## Computed density of states near the Fermi level, substitution energy and maximum atomic spin moment for a set of point defects in crystals that contain cobalt

The table lists the density of states near the Fermi level, substitution energy and maximum atomic spin moment of 9 point defects in crystals that contain cobalt, which I calculated with PBEsol in VASP.

| crystal | crystal structure | defect | DOS within 0.4 eV of the Fermi level (states/eV per atom) | substitution energy (eV) | max. spin moment of an atom (μB) |
|---|---|---|---|---|---|
| LaCo2Ge2 | I4/mmm | Gd-doped, cell of 25 atoms | 0.86 | -0.111 | 6.805 |
| CrAlCo2 | Heusler | Mn-doped, cell of 32 atoms | 0.86 | -0.494 | 2.849 |
| MnAlCo2 | Heusler | Cu-doped, cell of 32 atoms | 0.73 | 1.001 | 2.701 |
| CoRh | WC type | Ru-doped, cell of 36 atoms | 1.27 | 0.045 | 1.899 |
| FeCoB | Fmmm | Mn-doped, cell of 36 atoms | 0.89 | -0.083 | 1.824 |
| CoAg | R-3m | Ru-doped, cell of 32 atoms | 1.12 | 0.304 | 1.769 |
| VCo2Sn | Heusler | Sb-doped, cell of 32 atoms | 1.10 | 0.282 | 1.023 |
| TiAlCo4 | F-43m | Pb-doped, cell of 24 atoms | 1.29 | 2.090 | 0.502 |
| HfCoNiSi2 | I-4m2 | As-doped, cell of 25 atoms | 0.63 | 0.674 | 0.427 |

- As a tendency, the crystals whose substitution energy is higher have a smaller maximum atomic spin moment.
- One exception is Cu-doped MnAlCo2: its substitution energy is higher than that of Sb-doped VCo2Sn (1.001 eV against 0.282 eV), yet its maximum atomic spin moment is larger (2.701 μB against 1.023 μB).
- Gd-doped LaCo2Ge2 has the largest maximum atomic spin moment in the table (6.805 μB), and As-doped HfCoNiSi2 has the smallest maximum atomic spin moment (0.427 μB).

The pure elements serve as the reference for exchanged atoms, and all defects are neutral.